### Mean nearest-neighbour distance and surface energy calculated for films that contain carbon

For each of 9 films that contain carbon, the following table gives the mean nearest-neighbour distance and surface energy as calculated with PET-OMat-S in UPET 0.3.1.

```
crystal	crystal structure	film	mean nearest-neighbour distance (Å)	surface energy (J/m²)
GeSnC2(11-20)	R3m	6.8 Å	1.78	0.72
Si6Ge2SnC3(010)	Cm	5.4 Å	2.01	1.32
TiMoC(11-20)	P3m1	7.5 Å	2.05	2.99
Hf2TiCN2(001)	I4/mmm	13.7 Å	2.20	0.75
ZrTa2C3(001)	Immm	14.5 Å	2.22	3.41
NaLiC2(100)	Imm2	6.1 Å	1.81	0.36
Co2C(001)	Pnnm	7.1 Å	1.86	2.50
Si3GeC2(010)	Cc	5.0 Å	1.95	1.25
Na5LiC6(010)	Imm2	18.2 Å	1.89	0.40
```

There is a general tendency for the surface energy to be higher where the mean nearest-neighbour distance is larger. Compared with Co2C(001), Hf2TiCN2(001) has a larger mean nearest-neighbour distance (2.20 Å vs. 1.86 Å) and still a lower surface energy (0.75 J/m² vs. 2.50 J/m²), contrary to the trend. The smallest mean nearest-neighbour distance is found for GeSnC2(11-20) (1.78 Å), the largest mean nearest-neighbour distance for ZrTa2C3(001) (2.22 Å).